Calculations with MACE-MPA-0 in MACE were carried out for 10 crystals of space group Imm2. The table gives the resulting density and volume per atom. The column for mean atomic mass is computed from the formula of each crystal and is independent of the method used.

| crystal | mean atomic mass (u) | density (g/cm³) | volume per atom (Å³) |
|---|---|---|---|
| Mg2HgSe2S | 73.2 | 4.48 | 27.2 |
| Al2GaIn2Sb5 | 96.2 | 4.97 | 32.2 |
| FeNiRuSi6 | 42.7 | 5.15 | 13.7 |
| In3Sb2As | 110.5 | 5.41 | 33.9 |
| ScSbTe2Se | 100.2 | 5.74 | 29.0 |
| Nb6AsP5 | 65.6 | 6.87 | 15.9 |
| Hf2SiC | 99.3 | 11.55 | 14.3 |
| Ta2NbN3 | 82.8 | 12.11 | 11.4 |
| PtRu3 | 124.6 | 14.61 | 14.2 |
| TaWN2 | 98.2 | 15.77 | 10.3 |

The density ranges from 4.48 g/cm³ for Mg2HgSe2S to 15.77 g/cm³ for TaWN2. Across the table, the volume per atom tends to decrease as the density increases, though not in every case. Not every pair follows the trend, however. In3Sb2As has a higher density than Mg2HgSe2S, with 5.41 g/cm³ compared with 4.48 g/cm³, but its volume per atom of 33.9 Å³ is larger than the 27.2 Å³ of Mg2HgSe2S. Density is the mean atomic mass divided by the volume per atom. For In3Sb2As the mean atomic mass is 110.5 u, against 73.2 u for Mg2HgSe2S, and this difference outweighs the larger volume per atom of In3Sb2As. Averaged over the 3 crystals that contain antimony, the density is 5.37 g/cm³. For the others, the average is 10.08 g/cm³.